The table below lists the maximum atomic spin moment and maximum gap near the Fermi level of 15 point defects in crystals that contain oxygen, as calculated with r2SCAN+D3(BJ) in the unnamed code. All structures had first been relaxed with PBE, and the calculations were then done on them.

```
crystal	crystal structure	defect	max. spin moment of an atom (μB)	max. gap near the Fermi level (eV)
VS2O8	R3	Li interstitial, cell of 34 atoms	1.29	0.878
Ag2O3	Fdd2	Ag vacancy, cell of 29 atoms	1.01	0.225
HfSiO4	I4_1/amd	Si vacancy, cell of 35 atoms	0.81	4.249
HfGeO4	I4_1/a	Hf vacancy, cell of 23 atoms	0.72	3.009
HfTiO4	Cm	Hf vacancy (site 2 of 2), cell of 35 atoms	0.68	1.904
Ga2O3	C2/m	N-doped, cell of 30 atoms	0.65	2.331
Si2GeO6	C2	16.7% N	0.58	2.612
La2O3	P-3m1	As-doped, cell of 30 atoms	0.42	2.531
Mg2As2O7	C2/m	Si-doped, cell of 33 atoms	0.36	3.375
AlGa2InO6	Cm	Zn-doped, cell of 30 atoms	0.24	2.577
Ba2TiSnO6	Pmm2	F-doped, cell of 40 atoms	0.22	2.088
Sc2TaNbO8	P2	Cu interstitial, cell of 25 atoms	0.19	1.485
ZrHfO4	C2/m	16.7% Sb	0.16	2.666
KBa4Sb3O	Fmmm	La-doped, cell of 36 atoms	0.07	0.852
Y2Si2O7	C2/m	Y interstitial, cell of 34 atoms	0.06	4.216
```

Of all the crystals listed, the Si vacancy in HfSiO4 has the largest maximum gap near the Fermi level (4.249 eV) and the Ag vacancy in Ag2O3 the smallest (0.225 eV). There is no obvious connection here between maximum gap near the Fermi level and maximum atomic spin moment. With a maximum gap near the Fermi level of 4.249 eV, the Si vacancy in HfSiO4 is very close to the Y interstitial in Y2Si2O7, at 4.216 eV. The maximum atomic spin moment is another matter: 0.81 μB for the Si vacancy in HfSiO4, 0.06 μB for the Y interstitial in Y2Si2O7.